**Calculated Debye temperature, elastic constant C11, bulk modulus and shear modulus for crystals that contain zinc**

The table below lists the Debye temperature, elastic constant C11, bulk modulus and shear modulus of 9 crystals that contain zinc, calculated with HISS in the unnamed plane-wave code.

```json
[
  {"crystal": "NaZn2AlTe4 (I-42m)", "elastic Debye temperature (K)": 190.2, "C11 (GPa)": 56.43, "bulk modulus (GPa)": 40.95, "shear modulus (GPa)": 14.8},
  {"crystal": "ZnCd3Te4 (P3m1)", "elastic Debye temperature (K)": 180.8, "C11 (GPa)": 67.15, "bulk modulus (GPa)": 44.19, "shear modulus (GPa)": 17.3},
  {"crystal": "Zn2AlAgTe4 (I-42m)", "elastic Debye temperature (K)": 219.9, "C11 (GPa)": 70.17, "bulk modulus (GPa)": 50.33, "shear modulus (GPa)": 22.8},
  {"crystal": "Zn2AlAuTe4 (I-42m)", "elastic Debye temperature (K)": 218.7, "C11 (GPa)": 76.79, "bulk modulus (GPa)": 54.95, "shear modulus (GPa)": 25.3},
  {"crystal": "ZnS (wurtzite)", "elastic Debye temperature (K)": 370.8, "C11 (GPa)": 133.97, "bulk modulus (GPa)": 81.47, "shear modulus (GPa)": 37.3},
  {"crystal": "Zn2Si (antifluorite)", "elastic Debye temperature (K)": 355.6, "C11 (GPa)": 118.86, "bulk modulus (GPa)": 81.56, "shear modulus (GPa)": 39.2},
  {"crystal": "Zn2SeO (P-4m2)", "elastic Debye temperature (K)": 337.4, "C11 (GPa)": 172.39, "bulk modulus (GPa)": 100.44, "shear modulus (GPa)": 37.7},
  {"crystal": "HfZn2SiO6 (R3)", "elastic Debye temperature (K)": 625.8, "C11 (GPa)": 462.58, "bulk modulus (GPa)": 239.49, "shear modulus (GPa)": 119.3},
  {"crystal": "Zn2SiSnO6 (R3)", "elastic Debye temperature (K)": 677.7, "C11 (GPa)": 467.41, "bulk modulus (GPa)": 253.37, "shear modulus (GPa)": 121.4}
]
```

In general, the higher the Debye temperature, the higher the elastic constant C11, although the trend is not strict. An exception: NaZn2AlTe4 has a higher Debye temperature than ZnCd3Te4 (190.2 K and 180.8 K), but the elastic constant C11 of NaZn2AlTe4, 56.43 GPa, is lower than that of ZnCd3Te4, 67.15 GPa. Reading down the Debye temperature column, the highest value is that of Zn2SiSnO6, 677.7 K, and the lowest value is that of ZnCd3Te4, 180.8 K. Averaged over the 3 crystals that contain silicon, the Debye temperature is 553.0 K, compared with 253.0 K for the remaining crystals.